The band gaps of 15 crystals that contain barium appear in the table that follows. They come from calculations with HSE06@PBE, carried out in GPAW 26.7.0. The crystal structures had been relaxed beforehand with PBE. The mean atomic mass is simply worked out from the formula, and so stands apart from the calculated values.

\begin{tabular}{lrr}
\hline
crystal & mean atomic mass (u) & band gap (eV) \\
\hline
Ba2H3Se6N (P-62m) & 64 & 0.8 \\
Ba2ZnBiAs (Ima2) & 125 & 0.9 \\
BaSrO2 (P4/mmm) & 64 & 3.8 \\
Ba2Sn3PbO9 (P4/mmm) & 65 & 2.3 \\
BaO2 (I4/mmm) & 56 & 4.0 \\
BaCaZr2O6 (Amm2) & 46 & 5.2 \\
BaZr2PbO6 (P4/mmm) & 62 & 4.7 \\
BaClF (P4/nmm) & 64 & 6.9 \\
BaSrMg4Sb4 (P-3m1) & 81 & 1.4 \\
BaZnNF (P4/nmm) & 59 & 2.6 \\
BaPbO3 (Imma) & 79 & 0.4 \\
BaS2 (C2/c) & 67 & 2.6 \\
BaZrS3 (Pnma) & 65 & 2.1 \\
BaCO3 (Pnma) & 39 & 6.1 \\
Ba2SrZr3O9 (P-3m1) & 52 & 5.0 \\
\hline
\end{tabular}

Looking down the band gap column, the values run from 0.4 eV for BaPbO3 up to 6.9 eV for BaClF. Crystals with a larger band gap tend, on the whole, to have a lower mean atomic mass. Compare BaClF with BaO2: BaClF has the larger band gap, 6.9 eV as against 4.0 eV, and yet its mean atomic mass (64 u) is higher than that of BaO2 (56 u).